### A table of minimum optical phonon frequency and elastic constant C11 for crystals of space group I4/mmm that contain oxygen

Here we present minimum optical phonon frequency and elastic constant C11 for 8 crystals of space group I4/mmm that contain oxygen, all calculated with SevenNet-0 in SevenNet.

\begin{tabular}{lrr}
\hline
crystal & min. optical phonon at Γ (cm⁻¹) & C11 (GPa) \\
\hline
Ba3Ru2O7 & 61 & 135.45 \\
Ba3Sc2O5F2 & 39 & 138.03 \\
Sc2TeO2 & 44 & 158.82 \\
Sc2SeO2 & -45 & 193.79 \\
Li3AsO4 & -276 & 216.89 \\
Sc2SO2 & -67 & 230.36 \\
SrCaCr2O4 & -150 & 250.67 \\
Zr2NbO6 & 74 & 317.36 \\
\hline
\end{tabular}

The elastic constant C11 is highest for Zr2NbO6 (317.36 GPa) and lowest for Ba3Ru2O7 (135.45 GPa). Across these crystals, the minimum optical phonon frequency gives little guide to the elastic constant C11. In the series Sc2SO2 230.36 GPa, Sc2SeO2 193.79 GPa, Sc2TeO2 158.82 GPa, only one element changes, moving down its group, and the elastic constant C11 decreases every time. Negative entries in the table of phonon frequencies stand for imaginary frequencies. Where they occur, the structure is not stable in the form considered.